Calculations with PET-OMAD-S, carried out in UPET 0.3.1, yielded the maximum zone-centre phonon frequency without LO shift, elastic constant C33 and mean nearest-neighbour distance of the 8 crystals of four elements shown in the table. The column of mean atomic mass is taken from the formulae and does not depend on the calculations.

| crystal | mean atomic mass (u) | max. phonon at Γ, no LO shift (cm⁻¹) | C33 (GPa) | mean nearest-neighbour distance (Å) |
|---|---|---|---|---|
| Y2InPdPb4 (P4/mmm) | 153.5 | 158.01 | 83.74 | 3.1924 |
| AlGaBiAs (R3m) | 95.2 | 335.64 | 91.38 | 2.5404 |
| Zn2InAuSe4 (I-42m) | 94.8 | 215.97 | 75.44 | 2.4899 |
| Li3Zr2Ir3B (R3m) | 87.9 | 659.89 | 218.12 | 2.2166 |
| HfTaWC3 (P3m1) | 96.6 | 689.05 | 464.05 | 2.2114 |
| TaWMoN3 (P-6m2) | 83.8 | 548.18 | 620.60 | 2.1723 |
| ZrTaW2N4 (R-3m) | 87.0 | 590.12 | 416.96 | 2.1689 |
| Na2WSnO6 (R-3) | 44.5 | 885.14 | 223.46 | 2.0182 |

Among the crystals listed, TaWMoN3 has the highest elastic constant C33, at 620.60 GPa, and Zn2InAuSe4 the lowest, at 75.44 GPa. As a rule, crystals whose mean nearest-neighbour distance is larger have a lower elastic constant C33. One departure is seen for HfTaWC3, whose mean nearest-neighbour distance of 2.2114 Å is larger than the 2.0182 Å of Na2WSnO6, while its elastic constant C33 of 464.05 GPa is higher than the 223.46 GPa of Na2WSnO6. Although the mean nearest-neighbour distance is almost equal for Li3Zr2Ir3B (2.2166 Å) and HfTaWC3 (2.2114 Å), the elastic constant C33 differs markedly, being 218.12 GPa and 464.05 GPa respectively.